The table below gives the ionisation energy and electron affinity for 10 films that contain germanium, all of them calculated with SCAN in VASP 6.6.1. The structures used here had been relaxed with PBEsol in advance.

| crystal | crystal structure | film | ionisation energy (eV) | electron affinity (eV) |
|---|---|---|---|---|
| ZrGeO4(100) | Cmmm | 13.1 Å | 8.194 | 6.59 |
| GeO2(001) | rutile | 8.7 Å | 7.447 | 6.38 |
| Ge3N4(0001) | P6_3/m | 4.6 Å | 6.332 | 5.70 |
| SiGeO4(110) | I4_1md | 8.6 Å | 8.930 | 5.33 |
| GeSn2Te2Se(11-20) | P3m1 | 6.4 Å | 4.640 | 4.23 |
| MgGeAs2(010) | Pna2_1 | 4.2 Å | 5.615 | 4.17 |
| GeTe(11-20) | R3m | 4.2 Å | 4.477 | 4.12 |
| MgGeN2(11-20) | P3m1 | 8.0 Å | 5.130 | 4.10 |
| SiGe(10-10) | wurtzite | 6.8 Å, H-capped | 4.755 | 3.47 |
| Mg2Ge(111) | antifluorite | 18.4 Å | 3.305 | 2.71 |

Crystals with a larger electron affinity tend to have a higher ionisation energy as well, although the trend is not strict. An exception is GeO2(001): its electron affinity of 6.38 eV is larger than that of SiGeO4(110) (5.33 eV), but its ionisation energy is lower, 7.447 eV compared with 8.930 eV.

The mean electron affinity is 6.10 eV among the 3 crystals that contain oxygen and 4.07 eV among those that do not. In this set, the electron affinity is largest for ZrGeO4(100) and smallest for Mg2Ge(111), at 6.59 eV and 2.71 eV respectively.